## Calculated maximum zone-centre phonon frequency without LO shift and minimum direct gap of crystals that contain sulfur

For this report I calculated the maximum zone-centre phonon frequency without LO shift and minimum direct gap of 8 crystals that contain sulfur, using rVV10 in the unnamed code, and the results are gathered in the table below. The mean atomic mass in the table is not a calculated result, as it follows directly from the chemical formula.

| crystal | structure | mean atomic mass (u) | max. phonon at Γ, no LO shift (cm⁻¹) | minimum direct gap (eV) |
|---|---|---|---|---|
| H6C14SN2OF2 | P-1 | 11 | 3124.6 | 0.28 |
| H2C3S2 | P2_1/c | 15 | 3139.7 | 1.23 |
| As2H2C9S2Cl2 | P-1 | 23 | 3104.0 | 0.86 |
| ZrS2 | R-3m | 52 | 331.7 | 1.42 |
| Nb2Sn3S10 | C2/m | 58 | 393.3 | 0.51 |
| GeSnS2 | Pmc2_1 | 64 | 294.7 | 1.35 |
| HfS2 | Fd-3m | 81 | 324.2 | 0.62 |
| Bi2Te2S | R-3m | 141 | 183.2 | 0.15 |

In most cases a higher mean atomic mass goes with a lower maximum zone-centre phonon frequency without LO shift. One exception concerns H2C3S2 and H6C14SN2OF2. The mean atomic mass is higher for H2C3S2 (15 u) than for H6C14SN2OF2 (11 u), while the maximum zone-centre phonon frequency without LO shift of H2C3S2, at 3139.7 cm⁻¹, is higher than that of H6C14SN2OF2, at 3124.6 cm⁻¹. The maximum zone-centre phonon frequency without LO shift is highest for H2C3S2, at 3139.7 cm⁻¹, and lowest for Bi2Te2S, at 183.2 cm⁻¹.